For 7 crystals of space group R-3m, band gaps were calculated with r2SCAN, using GPAW. The structures used here are PBEsol relaxations. The mean atomic mass is not a calculated result. It follows from the formula.

| crystal | mean atomic mass (u) | band gap (eV) |
|---|---|---|
| KLuS2 | 69.55 | 2.64 |
| In2Fe4Co | 73.14 | 0.00 |
| Ga2Fe4Co | 60.25 | 0.00 |
| KLaO2 | 52.50 | 4.24 |
| InCuBr4 | 83.00 | 0.75 |
| Cu7AgO4 | 51.39 | 0.71 |
| Al2Fe4Co | 48.04 | 0.00 |

No clear trend links the band gap to the mean atomic mass in these crystals.